### Results for crystals that contain tantalum: minimum direct gap and effective hole mass

The minimum direct gap and effective hole mass of 13 crystals that contain tantalum were computed with VASP, using mBJ, and are shown in the following table. Structural relaxation was done beforehand, with r2SCAN. The mean atomic mass in the table is not a result of the calculations. It follows directly from the formula.

```
crystal	minimum direct gap (eV)	hole mass (mₑ)	mean atomic mass (u)
TaIrSi (half-Heusler)	1.6	0.7	133.75
TaPb2BiO6 (Pmm2)	2.7	1.5	90.03
Ta2Pb3O8 (C2)	4.2	1.6	85.50
TaAgN2 (R-3m)	1.7	0.4	79.21
TaBiO4 (Cmmm)	2.9	0.5	75.65
ScTaPb2O6 (Amm2)	3.7	0.7	73.63
LaYTa2O8 (C2)	5.3	2.4	59.81
Ba2ScTaO6 (P4/mmm)	2.5	1.9	59.66
LuYTaNbO8 (P2)	4.5	2.3	55.48
LaYTaNbO8 (P2)	4.4	2.6	52.47
Sr2TaAlO6 (P4/mmm)	2.9	1.5	47.92
Y3Sc3Ta2O14 (C2)	4.9	2.2	44.89
YTaNbAlO8 (P2)	4.3	2.3	43.14
```

Of the crystals in the table, LaYTa2O8 has the largest minimum direct gap (5.3 eV) and TaIrSi the smallest (1.6 eV). Crystals with a larger minimum direct gap mostly have a larger effective hole mass as well.

The tendency does not hold for ScTaPb2O6 and Ba2ScTaO6. With 3.7 eV against 2.5 eV, ScTaPb2O6 has the larger minimum direct gap, but with 0.7 mₑ against 1.9 mₑ, its effective hole mass is smaller. The mean minimum direct gap is 4.7 eV for the 5 crystals that contain yttrium and 2.8 eV for all others.

Whether each of these crystals can be made is not something these calculations answer. Some of them exist only on paper.